Crystals that contain tantalum: effective electron mass and minimum direct gap

Using VASP with LAK, we calculated the effective electron mass and minimum direct gap for 8 crystals that contain tantalum. The table shows what came out. The geometries were not relaxed in this step, but earlier with PBEsol. We list the mean atomic mass for reference. It is worked out from the formula, not from the calculations. Whether all of these crystals can be made is not something these calculations can answer, and some of them have so far only been described on paper.

\begin{tabular}{lrrrr}
\hline
crystal & structure & mean atomic mass (u) & electron mass (mₑ) & minimum direct gap (eV) \\
\hline
Ta3VS10 & Pm & 65 & 2.0 & 1.232 \\
Li2TaNbO6 & C2 & 38 & 1.7 & 4.397 \\
ScTaO4 & P-1 & 48 & 1.6 & 4.186 \\
TaGaO4 & P2/c & 52 & 1.0 & 4.464 \\
Li2TaNbO6 & R-3 & 38 & 0.7 & 3.605 \\
Ba2ScTaO6 & Pmm2 & 60 & 0.5 & 1.875 \\
Ta2BiPTe4O4 & Cm & 98 & 0.4 & 0.525 \\
ScTaPb2O6 & Pmm2 & 74 & 0.3 & 3.424 \\
\hline
\end{tabular}

On the whole, the mean atomic mass goes down as the minimum direct gap goes up: where the minimum direct gap is larger, the mean atomic mass tends to be lower. TaGaO4 and Li2TaNbO6 (R-3) go against this. Although TaGaO4 has the larger minimum direct gap of the two, 4.464 eV against 3.605 eV, its mean atomic mass is higher, 52 u against 38 u. The minimum direct gap spans from 0.525 eV for Ta2BiPTe4O4 to 4.464 eV for TaGaO4.